# Calculated values of Young's modulus, Debye temperature and Poisson's ratio across crystals of three elements

What follows is a table of Young's modulus, Debye temperature and Poisson's ratio for 13 crystals of three elements, computed with UPET 0.3.1 at the PET-OMat-S level.

```
crystal   structure  Young's modulus (GPa)  elastic Debye temperature (K)  Poisson's ratio
FeReB8         C2/m                 456.71                            862             0.22
InB2N3         P3m1                 253.99                            673             0.30
HfV2C3         Immm                 386.97                            646             0.26
Co2AgRh        P3m1                 170.61                            354             0.32
ScInNi2     Heusler                 127.10                            340             0.33
NbCrMo         Imma                 135.44                            322             0.39
Na3LiCl4      Pm-3m                  37.16                            318             0.23
LuYZn17         R3m                 110.60                            317             0.27
Ba2MnO3        C2/c                  78.72                            293             0.30
GeSnO4        F-43m                  49.10                            287             0.41
ScIn3C3       P-6m2                  63.34                            261             0.37
In4NiAu      P4/mmm                  69.99                            206             0.31
Ca4IBr7          Cm                  26.40                            177             0.32
```

Looking at the Debye temperature and the Young's modulus side by side, the two tend to increase together: a higher Debye temperature mostly comes with a higher Young's modulus. An example that runs the other way is Na3LiCl4, whose Debye temperature of 318 K is higher than the 206 K of In4NiAu, while its Young's modulus, 37.16 GPa, is lower than the 69.99 GPa found for In4NiAu. Of all entries, FeReB8 has the highest Young's modulus, at 456.71 GPa, while Ca4IBr7 has the lowest Young's modulus, at 26.40 GPa.